### Band gaps of crystals that contain sulfur

With HSE03 in VASP, the band gaps were calculated for 10 crystals that contain sulfur. The results are listed in the table. A separate method, r2SCAN, was used earlier to relax the structures. Unlike the other columns, the mean atomic mass is taken from the formula. No calculation is needed for it.

| crystal | structure | band gap (eV) | mean atomic mass (u) |
|---|---|---|---|
| Pb3Te2S | I4/mmm | 0.61 | 151.48 |
| PbS | P4_2/mmc | 0.00 | 119.63 |
| ZnCd4HgSe5S | P1 | 1.22 | 95.21 |
| GaAgTeS | I2_12_12_1 | 1.36 | 84.31 |
| CdS | zinc blende | 1.93 | 72.23 |
| ZrWSn2S8 | C2/m | 0.00 | 64.08 |
| MgIn4CdS8 | F-43m | 2.34 | 60.89 |
| CdZnS2 | Pmn2_1 | 2.39 | 60.48 |
| Ga3InS6 | P1 | 2.68 | 51.63 |
| GeS2 | P6_222 | 1.79 | 45.58 |

If only the 4 crystals that contain cadmium are taken, the mean band gap is 1.97 eV. For the others, the mean is 1.07 eV. In most cases, a higher mean atomic mass goes with a smaller band gap. Exceptions may occur. ZnCd4HgSe5S is an exception. Its mean atomic mass is higher than that of ZrWSn2S8 (95.21 u against 64.08 u). Yet its band gap, 1.22 eV, is larger than that of ZrWSn2S8, 0.00 eV. Whether each of these crystals can actually be made is not shown by such calculations. Some are known only on paper.